Defect formation energy and outward shift of the neighbours were calculated for 15 point defects in crystals that contain silicon with PET-OMat-S in UPET and are collected below.

| crystal | crystal structure | defect | defect formation energy (eV) | mean outward shift of neighbours (Å) |
|---|---|---|---|---|
| Si8Ge3C5 | P-4 | Si vacancy (4-fold site), cell of 31 atoms | 2.16 | 0.374 |
| Si3GeC2 | P3m1 | Ge-on-C antisite (site 2 of 2), cell of 24 atoms | 1.04 | 0.366 |
| Mg4Si2GeSnN8 | P1 | Si vacancy (site 1 of 2), cell of 31 atoms | 10.86 | 0.317 |
| Hf2SiSnO8 | I-4m2 | Sn vacancy, cell of 47 atoms | 9.18 | 0.089 |
| SiC | P6_3mc | C vacancy (site 1 of 3), cell of 47 atoms | 3.05 | 0.063 |
| HfSiC2 | P6_3mc | Hf vacancy, cell of 31 atoms | 7.40 | 0.052 |
| NbWMoSi6 | Fmm2 | Si vacancy (next to 1 Mo, 3 Nb, 5 Si and 1 W), cell of 26 atoms | 2.54 | 0.014 |
| Ti3SiC2 | P6_3/mmc | Si vacancy, cell of 47 atoms | 1.87 | 0.013 |
| Mg2Si | antifluorite | Si vacancy, cell of 23 atoms | 1.34 | −0.006 |
| Si2Ge3SnN8 | Pm | N vacancy (site 8 of 8), cell of 27 atoms | 3.69 | −0.031 |
| LaRu2Si2 | I4/mmm | Si vacancy, cell of 24 atoms | 4.40 | −0.036 |
| CoNi3Si8 | Pm-3m | Ni vacancy, cell of 23 atoms | 2.54 | −0.041 |
| TiVSi4 | P2/c | Ti vacancy, cell of 23 atoms | 3.68 | −0.050 |
| SiO2 | C222_1 | Si vacancy, cell of 35 atoms | 14.72 | −0.197 |
| SiSn5 | P-3m1 | Sn vacancy (site 5 of 5), cell of 35 atoms | 1.45 | −0.609 |

The largest outward shift of the neighbours belongs to the Si vacancy in Si8Ge3C5 (0.374 Å) and the smallest to the Sn vacancy in SiSn5 (−0.609 Å). The table gives no clear link between defect formation energy and outward shift of the neighbours. Defect energies: neutral defects, atoms exchanged with the pure elements.